Computed transverse speed of sound and longitudinal speed of sound of crystals that contain gallium

For 15 crystals that contain gallium, we calculated the transverse speed of sound and longitudinal speed of sound with SevenNet-0 in SevenNet, and the results are collected below.

```
crystal         structure  transverse speed of sound (km/s)  longitudinal speed of sound (km/s)
GaInSb2             F-43m                               1.5                                 3.2
Na2GaCoO4           P-3m1                               2.9                                 5.5
AlGaInN3             I4mm                               3.4                                 6.5
YAl2Ga2InN6            Cm                               3.5                                 6.7
ScZnGaO4             Imma                               3.5                                 6.8
Ga2CuAgTe2Se2          C2                               1.5                                 3.3
GaInSbAs       I2_12_12_1                               1.8                                 3.5
AlGaIn2O6              Cm                               2.5                                 5.2
GaN             rock salt                               3.7                                 7.3
Ti2GaFeCo2           Cmcm                               2.5                                 5.5
Sc3GaN4              R-3m                               4.5                                 8.4
AlGa2As3             C222                               2.5                                 4.7
AlGa2As3           C222_1                               2.5                                 4.7
GaInAsN              P3m1                               2.0                                 4.1
GaAs            rock salt                               2.2                                 4.2
```

Averaged over the 5 entries that contain nitrogen, the transverse speed of sound comes to 3.4 km/s, against 2.3 km/s for the remaining crystals. There is a general tendency here: where the transverse speed of sound is higher, the longitudinal speed of sound is usually higher as well.